The following table gathers 6 crystals of space group Pmn2_1 that contain nitrogen, together with their minimum direct gaps as calculated at the PBE0@PBE level in GPAW. The structures entering these calculations come from an earlier relaxation with PBEsol. The mean atomic mass is included for comparison. It follows from the formula rather than from any calculation.

| crystal | minimum direct gap (eV) | mean atomic mass (u) |
|---|---|---|
| AlBN2 | 6.69 | 16 |
| InAlN2 | 2.82 | 42 |
| GaAlN2 | 4.95 | 31 |
| GaAl3N4 | 5.40 | 26 |
| InBN2 | 2.88 | 38 |
| Zn3WN4 | 4.87 | 55 |

As for the minimum direct gap, the two ends of the range are marked by AlBN2 with 6.69 eV and by InAlN2 with 2.82 eV. Crystals with a higher mean atomic mass tend to have a smaller minimum direct gap. Contrary to this tendency, Zn3WN4 has a higher mean atomic mass than InAlN2 (55 u against 42 u), while its minimum direct gap is larger (4.87 eV against 2.82 eV).